Here you'll find 8 films that contain aluminium. For each, the ionisation energy and minimum direct gap were calculated with PBEsol in Quantum ESPRESSO.

```
crystal,crystal structure,film,ionisation energy (eV),minimum direct gap (eV)
AlGa4As5(100),I-4,9.0 Å,4.88,0.9
Al2GaInN4(11-20),P3m1,6.5 Å,5.57,1.4
AlGa4AsP4(100),Imm2,7.8 Å,5.32,1.6
Al2In3P5(11-20),R3m,8.1 Å,5.45,1.6
AlB2N3(11-20),P3m1,8.2 Å,5.33,2.5
Al2AsP(110),Pmn2_1,3.4 Å,5.77,2.6
ScZnAlO4(11-20),R3m,8.0 Å,5.90,3.2
TaAlO4(010),C2/c,10.0 Å,7.01,3.2
```

For the 3 crystals that contain gallium, the mean minimum direct gap comes to 1.3 eV. The remaining crystals average 2.6 eV. The ionisation energy and the minimum direct gap mostly move together, so a higher ionisation energy usually means a larger minimum direct gap. Compare Al2GaInN4(11-20) with AlB2N3(11-20). Although the ionisation energy of Al2GaInN4(11-20) is higher (5.57 eV against 5.33 eV), its minimum direct gap is smaller, at 1.4 eV against 2.5 eV.